**Band gaps across crystals that contain tin**

Below you'll find 15 crystals that contain tin with their band gaps. These are calculated values. The method was G0W0@LDA, run in ABINIT 10.8.3. Before these calculations, the structures were relaxed with PBEsol. The mean atomic mass column comes straight from the formula, not from any calculation.

| crystal | structure | band gap (eV) | mean atomic mass (u) |
|---|---|---|---|
| HfNiSn | half-Heusler | 0.8 | 118.6 |
| ZrNiSn | half-Heusler | 0.9 | 89.5 |
| SnNF | half-Heusler | 1.0 | 50.6 |
| CsSnBr3 | cubic perovskite | 1.1 | 98.3 |
| SnC | zinc blende | 1.5 | 65.4 |
| CsSnCl3 | cubic perovskite | 1.6 | 71.6 |
| SnC | wurtzite | 1.7 | 65.4 |
| NaSnN | P6_3mc | 1.7 | 51.9 |
| SnO2 | rutile | 2.7 | 50.2 |
| SnO2 | P4_2/mnm | 2.7 | 50.2 |
| SrSnO3 | cubic perovskite | 3.2 | 50.9 |
| HfSnO4 | P-4m2 | 3.4 | 60.2 |
| ZrSnO4 | Cmmm | 3.9 | 45.7 |
| SnSiO4 | I-4 | 6.1 | 35.1 |
| SnSiO4 | F-43m | 6.2 | 35.1 |

SnSiO4 (F-43m) comes out with the largest band gap, 6.2 eV. At the other end is HfNiSn, with 0.8 eV. Band gap and mean atomic mass mostly move in opposite directions. Where the band gap is larger, the mean atomic mass is usually lower. SnC (wurtzite) is one case that doesn't fit. Its band gap of 1.7 eV is larger than the 1.0 eV of SnNF. Its mean atomic mass of 65.4 u is higher than the 50.6 u of SnNF.